The table below covers 13 films that contain iron. For each one it gives the maximum atomic spin moment and density of states near the Fermi level as I computed them with PBE in GPAW. I took the crystal structures from an earlier relaxation with PBEsol and did not relax them again.

```
crystal          crystal structure                     film  max. spin moment of an atom (μB)  DOS within 0.2 eV of the Fermi level (states/eV per atom)
FeCo(100)                     Cmmm                    6.9 Å                              2.86                                                      1.040
Fe2AsI(11-20)                P-6m2                    7.5 Å                              2.44                                                      0.973
Fe3Co(010)                    Cmmm                    7.9 Å                              2.63                                                      0.965
FeCoB(110)                    Fmmm                    5.3 Å                              2.61                                                      0.905
FePt(110)                   P4/mmm                    9.5 Å                              3.03                                                      0.895
Fe3NiPt(001)                     –  13 Å, Pt at the surface                              2.73                                                      0.845
Fe3Ni5Pt2(101)                   –  10 Å, Pt at the surface                              2.73                                                      0.826
Mn3FeAs2(100)                    –   7 Å, Fe at the surface                              3.20                                                      0.812
NbZn2Fe(110)                P4/mmm                    7.7 Å                              2.46                                                      0.643
LaFe2BiP(101)                    –   7 Å, Bi at the surface                              1.92                                                      0.633
MnAl2FeSn2(001)              P-4m2                   12.0 Å                              2.27                                                      0.598
FeB(001)                      Pnma                    4.0 Å                              2.29                                                      0.384
FeF2(001)                   rutile                    4.2 Å                              3.67                                                      0.366
```

I can't see any clear relation between the maximum atomic spin moment and the density of states near the Fermi level in this table. The maximum atomic spin moment ranges from 1.92 μB for LaFe2BiP(101) up to 3.67 μB for FeF2(001). I find almost equal maximum atomic spin moment values for Fe2AsI(11-20) and NbZn2Fe(110), 2.44 μB and 2.46 μB, but a clear gap in the density of states near the Fermi level, 0.973 states/eV per atom against 0.643 states/eV per atom.